Below are calculated values for 11 crystals that contain carbon. The table gives the minimum direct gap, formation energy and volume per atom, computed with r2SCAN+rVV10 in the unnamed code.

| crystal | minimum direct gap (eV) | formation energy (eV/atom) | volume per atom (Å³) |
|---|---|---|---|
| TeH5C5N3 (P-1) | 1.377 | 0.07 | 11.975 |
| K2PtC2 (P-3m1) | 1.077 | −0.17 | 23.210 |
| H8C16O3 (P2_12_12_1) | 3.054 | −0.09 | 9.723 |
| Ge2CO6 (C222) | 4.280 | −1.38 | 12.898 |
| SnC (P3m1) | 1.062 | 0.67 | 15.951 |
| Si6GeC7 (R3m) | 3.486 | −0.26 | 10.520 |
| H8Se3C16 (P2_12_12_1) | 2.887 | 0.11 | 11.611 |
| SnC (P6_3mc) | 1.056 | 0.67 | 15.952 |
| Se2C (Pa-3) | 2.700 | 0.68 | 29.353 |
| MgCO3 (R-3c) | 6.393 | −2.27 | 9.173 |
| KCSN (Pbcm) | 4.454 | −0.59 | 20.180 |

The minimum direct gap is largest for MgCO3 (6.393 eV) and smallest for SnC (P6_3mc) (1.056 eV). The formation energy and the minimum direct gap tend to move in opposite directions. A higher formation energy usually comes with a smaller minimum direct gap. H8Se3C16 and K2PtC2 go against this. H8Se3C16 has a higher formation energy (0.11 eV/atom against −0.17 eV/atom), yet its minimum direct gap is larger (2.887 eV against 1.077 eV). Of the crystals in the table, 3 contain oxygen. They average 4.576 eV in minimum direct gap. The remaining crystals average 2.262 eV.